# Substitution energy and distance to the site's neighbours of magnesium-doped crystals

The following table holds calculated substitution energy and distance to the site's neighbours for 14 magnesium-doped crystals. We run all calculations with PBEsol in the unnamed plane-wave code.

| crystal | crystal structure | defect | substitution energy (eV) | mean distance to neighbours (Å) |
|---|---|---|---|---|
| MoP | WC type | Mg-doped, cell of 36 atoms | 1.8 | 2.5140 |
| SiGe | R-3m | Mg-doped, cell of 28 atoms | 1.7 | 2.5477 |
| MnNiF6 | R-3 | Mg-doped, cell of 32 atoms | -0.4 | 1.9801 |
| InGaZnO4 | R3m | Mg-doped, cell of 28 atoms | -0.3 | 2.1476 |
| In2Bi2Sb2Te9 | – | Mg-doped, sheet, cell of 30 atoms | -0.6 | 2.9844 |
| Na2Ge3P3 | C2/m | Mg-doped, cell of 32 atoms | 1.1 | 3.2775 |
| Mn2Al | I4/mmm | Mg-doped, cell of 27 atoms | 2.5 | 2.5021 |
| CdS | wurtzite | Mg-doped, cell of 36 atoms | -1.6 | 2.4558 |
| TiSi2 | Fddd | Mg-doped, cell of 36 atoms | 3.1 | 2.7436 |
| Sc4Ir7Si6 | Im-3m | Mg-doped, cell of 34 atoms | 1.8 | 2.8332 |
| Bi3SbSe3 | P2_1/m | Mg-doped, cell of 28 atoms | -0.8 | 2.8241 |
| AlGaIn2Sb4 | P3m1 | Mg-doped, −2.4% biaxial strain in the (0001) plane, cell of 32 atoms | -0.3 | 2.7302 |
| InBi2SbTe4S2 | – | Mg-doped, sheet, cell of 20 atoms | -0.5 | 2.8784 |
| LiO | P6_3/mmc | Mg-doped, cell of 32 atoms | 0.1 | 2.0101 |

Mg-doped Na2Ge3P3 shows the largest distance to the site's neighbours in the table, at 3.2775 Å, while Mg-doped MnNiF6 has the smallest, at 1.9801 Å. In this table, substitution energy and distance to the site's neighbours show no clear relation. On average, the distance to the site's neighbours comes to 2.8956 Å for the 3 crystals that contain bismuth and to 2.5220 Å for the rest. The defect energies assume neutral defects and atoms exchanged with the pure elements.